Listed here are 10 crystals that contain lithium together with their Fermi velocity, density of states near the Fermi level and mean nearest-neighbour distance, which were computed with rSCAN using VASP 6.6.1.

```
crystal  structure  mean Fermi velocity (×10⁵ m/s)  DOS within 0.2 eV of the Fermi level (states/eV per atom)  mean nearest-neighbour distance (Å)
LiAl2Rh    Heusler                           8.518                                                      0.350                                2.593
LiGa2Rh    Heusler                           8.987                                                      0.345                                2.599
Li2GaPd      F-43m                           9.044                                                      0.344                                2.619
Li2GaPt      F-43m                           9.091                                                      0.323                                2.605
LiIn2Rh    Heusler                           9.489                                                      0.353                                2.802
Li2GaAu      F-43m                          10.812                                                      0.283                                2.674
LiIn2Pt    Heusler                          11.806                                                      0.231                                2.837
LiGaAg2    Heusler                          12.683                                                      0.260                                2.728
LiAlAg2    Heusler                          12.712                                                      0.260                                2.722
LiInAg2    Heusler                          13.029                                                      0.265                                2.847
```

In general, a higher Fermi velocity goes along with a lower density of states near the Fermi level in this set. The tendency does not hold for every pair. LiInAg2 has the higher Fermi velocity (13.029 ×10⁵ m/s against 11.806 ×10⁵ m/s for LiIn2Pt), yet its density of states near the Fermi level of 0.265 states/eV per atom is higher than that of LiIn2Pt, at 0.231 states/eV per atom. Of all the crystals in the table, LiIn2Rh shows the highest density of states near the Fermi level (0.353 states/eV per atom) and LiIn2Pt the lowest (0.231 states/eV per atom).